Computed distance to the site's neighbours and change in volume per atom of point defects in crystals that contain tellurium

The distance to the site's neighbours and change in volume per atom shown here for 15 point defects in crystals that contain tellurium come from PET-OMat-S+D3(BJ) calculations run in UPET.

| crystal | crystal structure | defect | mean distance to neighbours (Å) | change in volume (%) |
|---|---|---|---|---|
| Zn2TeSe | P2 | P-doped, cell of 24 atoms | 2.3270 | −1.19 |
| Zn5CdTeSe5 | Cm | 6.67% Cu | 2.4164 | −0.65 |
| WMoTeSe3 | P3m1 | P-doped, cell of 24 atoms | 2.4484 | −1.72 |
| MgTe | R3m | P-doped, cell of 24 atoms | 2.4526 | −2.34 |
| CdTe | zinc blende | Re-doped, cell of 32 atoms | 2.6027 | −1.28 |
| Zn3Te2Se | Cm | 8.33% Ga | 2.6430 | 0.90 |
| Ga4TeSe3 | P3m1 | Sn-doped, cell of 32 atoms | 2.6502 | 1.18 |
| Cd2Hg3Te5 | R3m | 11.1% Al | 2.6604 | −0.77 |
| W4Te3Se5 | P3m1 | Nb-doped, cell of 36 atoms | 2.6641 | 0.27 |
| BiSbTe3 | R-3m | 5.56% P | 2.6778 | −2.78 |
| Mo2TeSe3 | P3m1 | Sb-doped, −1.5% biaxial strain in the (0001) plane, cell of 24 atoms | 2.7361 | 0.79 |
| W4TeSe7 | P3m1 | Sb-doped, cell of 36 atoms | 2.7447 | 0.74 |
| W4Te2Se3S3 | P3m1 | Sb-doped, cell of 36 atoms | 2.7602 | −0.30 |
| Sb2TeSe2 | R-3m | P-doped, cell of 35 atoms | 2.8972 | −2.43 |
| BiSb3Te4Se2 | R3m | 11.1% Sn | 3.0614 | −0.55 |

For this set of crystals, change in volume per atom and distance to the site's neighbours vary without any clear connection. Change in volume per atom averages −1.92 % among the 3 crystals that contain antimony and −0.36 % among the others.